What follows is a table of mean nearest-neighbour distance and formation energy for 12 crystals of space group Cm, computed with PBEsol in VASP. Unlike the other columns, the mean atomic mass follows from the formula alone.

| crystal | mean atomic mass (u) | mean nearest-neighbour distance (Å) | formation energy (eV/atom) |
|---|---|---|---|
| Be6TeS5 | 28.5 | 2.1166 | -0.92 |
| AlGa3As2P2 | 56.0 | 2.3821 | -0.38 |
| SiGe8Sn | 72.8 | 2.4488 | 0.03 |
| Ge2Sb2Te3Se2 | 103.3 | 2.7464 | -0.11 |
| Al3Ga3Sb4As2 | 77.2 | 2.5478 | -0.16 |
| Si11C | 26.7 | 2.2013 | 0.13 |
| Zr3Hf4TiO4 | 91.6 | 2.2355 | -1.84 |
| La4Se3SO4 | 74.1 | 2.3605 | -2.68 |
| AlGa2In2As5 | 77.1 | 2.4855 | -0.28 |
| Zn4Pb4SeS7 | 87.1 | 2.4292 | -0.59 |
| SiGe2Sn3 | 88.2 | 2.5296 | 0.08 |
| Ta3Al3C5 | 62.2 | 2.0834 | -0.14 |

There is a tendency for mean nearest-neighbour distance and mean atomic mass to rise together: where the mean nearest-neighbour distance is larger, the mean atomic mass is usually higher too. Not every crystal follows the trend. For SiGe8Sn the mean nearest-neighbour distance is 2.4488 Å, larger than the 2.2355 Å of Zr3Hf4TiO4, and still its mean atomic mass (72.8 u) is lower than that of Zr3Hf4TiO4 (91.6 u). The largest mean nearest-neighbour distance in the table belongs to Ge2Sb2Te3Se2 at 2.7464 Å, and the smallest to Ta3Al3C5 at 2.0834 Å.